Table: defect formation energy and density of states near the Fermi level for point defects in crystals that contain copper

The table lists defect formation energy and density of states near the Fermi level for 13 point defects in crystals that contain copper, calculated with PBE in VASP 6.6.1.

| crystal | crystal structure | defect | defect formation energy (eV) | DOS within 0.4 eV of the Fermi level (states/eV per atom) |
|---|---|---|---|---|
| Al3CuPt | P3m1 | Al-on-Pt antisite, cell of 30 atoms | 3.683 | 0.270 |
| CuAu6 | R-3m | Au interstitial, cell of 29 atoms | 2.203 | 0.288 |
| CuAu7 | Fm-3m | N interstitial, cell of 33 atoms | 3.210 | 0.351 |
| Al4CuIr | I422 | B interstitial, cell of 25 atoms | 0.783 | 0.355 |
| Al7Cu | R-3m | Cu vacancy, cell of 31 atoms | 0.472 | 0.382 |
| CuAuSnBi | P3m1 | Cu vacancy, cell of 35 atoms | 0.038 | 0.416 |
| Al4CuRh | I422 | Rh vacancy, cell of 23 atoms | 2.728 | 0.417 |
| CuPdIr2B2 | Cc | Cu-on-B antisite (next to 1 Cu, 4 Ir and 2 Pd), cell of 24 atoms | 3.387 | 0.420 |
| CuS2 | Pa-3 | S interstitial, cell of 25 atoms | 2.654 | 0.432 |
| GaInCuO4 | R3m | In vacancy, cell of 27 atoms | 5.447 | 0.440 |
| Y3ScCu4 | Im-3m | Sc vacancy, cell of 31 atoms | 1.783 | 0.775 |
| Zr2CuOs | P4/mmm | Zr-on-Cu antisite, cell of 32 atoms | 1.475 | 0.830 |
| ScCu | CsCl type | Sc-on-Cu antisite, cell of 32 atoms | 2.258 | 0.928 |

The density of states near the Fermi level ranges from 0.270 states/eV per atom for the Al-on-Pt antisite in Al3CuPt to 0.928 states/eV per atom for the Sc-on-Cu antisite in ScCu. The defect formation energy and the density of states near the Fermi level show no clear relation here. The 4 crystals that contain aluminium have a mean density of states near the Fermi level of 0.356 states/eV per atom, the rest 0.542 states/eV per atom. These are neutral defects. Their energies count atoms as exchanged with the pure elements.